We calculated the lattice parameter a and minimum direct gap of 9 crystals of space group I2_12_12_1 that contain sulfur with PBEsol, using VASP 6.6.1. The values are collected below. Only the mean atomic mass is not a calculated value. It is derived from the formula.

```
crystal  a (Å)  minimum direct gap (eV)  mean atomic mass (u)
NaInTeS  6.646                     1.56                    74
GaAgSeS  5.675                     0.64                    72
Cd2SeS   5.962                     0.70                    84
AlCuTeS  5.622                     0.71                    63
SnSeS    5.706                     1.35                    77
GaAgTeS  5.779                     0.51                    84
GeSeS    5.586                     1.75                    61
AlAuTeS  5.854                     0.24                    96
ScAgTeS  5.829                     1.32                    78
```

The minimum direct gap mostly runs against the mean atomic mass. A crystal whose mean atomic mass is higher usually has a smaller minimum direct gap. The tendency does not hold for ScAgTeS and GaAgSeS. With a mean atomic mass of 78 u against 72 u, ScAgTeS still has a minimum direct gap of 1.32 eV, which is larger than the 0.64 eV of GaAgSeS. The largest minimum direct gap in the table belongs to GeSeS (1.75 eV), the smallest to AlAuTeS (0.24 eV).